We calculated defect formation energy and maximum shift of a host atom for 12 point defects in crystals that contain barium. The runs used PBEsol in VASP 6.6.1. Results are in the table.

```
crystal	crystal structure	defect	defect formation energy (eV)	max. shift of a host atom (Å)
BaSi2	P4_332	Si interstitial, cell of 25 atoms	2.380	1.27
Ba2TiSnO6	Fm-3m	Sn interstitial, cell of 31 atoms	8.724	1.20
BaB2S4	Cc	B-on-S antisite (site 1 of 4), cell of 28 atoms	3.732	0.89
BaNaCeAsO6	F-43m	Ce-on-Ba antisite, cell of 40 atoms	-0.185	0.44
BaTiO3	Amm2	O vacancy (next to 1 Ti), cell of 29 atoms	5.335	0.26
Ba3HfTi2O9	Cm	O vacancy (site 1 of 6), cell of 29 atoms	5.608	0.22
BaSrTi2O6	I4mm	O vacancy (5-fold site), cell of 29 atoms	5.487	0.21
BaCoO3	P6_3/mmc	Co vacancy, cell of 29 atoms	5.131	0.21
Ba2SO	R-3m	O vacancy, cell of 27 atoms	5.415	0.19
BaSrO2	C2/m	O vacancy, −3.6% biaxial strain in the (11-20) plane, cell of 35 atoms	6.081	0.13
BaLaMg4	F-43m	Mg vacancy, cell of 23 atoms	1.121	0.08
BaSrPt2As2	P-3m1	Pt vacancy, cell of 23 atoms	1.110	0.05
```

The maximum shift of a host atom of the Si interstitial in BaSi2 is the largest in the set (1.27 Å). The maximum shift of a host atom of the Pt vacancy in BaSrPt2As2 is the smallest (0.05 Å). There is no clear trend between the maximum shift of a host atom and the defect formation energy here. Mean maximum shift of a host atom: 0.13 Å for the 3 crystals that contain strontium, 0.53 Å for the rest. Defects are taken as neutral, and atoms are exchanged with the pure elements in the energies given.